# Table of lattice parameter a, density and density of states near the Fermi level for crystals with the rock-salt structure that contain arsenic

For 6 crystals with the rock-salt structure that contain arsenic, the table gives the lattice parameter a, density and density of states near the Fermi level as calculated with MS2 in VASP.

| crystal | a (Å) | density (g/cm³) | DOS within 0.2 eV of the Fermi level (states/eV per atom) |
|---|---|---|---|
| InAs | 5.65 | 7.0 | 0.5 |
| YAs | 5.80 | 5.6 | 0.1 |
| ScAs | 5.47 | 4.9 | 0.1 |
| AlAs | 5.24 | 4.7 | 0.4 |
| ErAs | 5.73 | 8.6 | 3.5 |
| GaAs | 5.27 | 6.6 | 0.5 |

The density and the density of states near the Fermi level mostly go up together in this table. Compare YAs and AlAs. The density of YAs is higher, 5.6 g/cm³ against 4.7 g/cm³, but its density of states near the Fermi level is lower: 0.1 states/eV per atom against 0.4 states/eV per atom.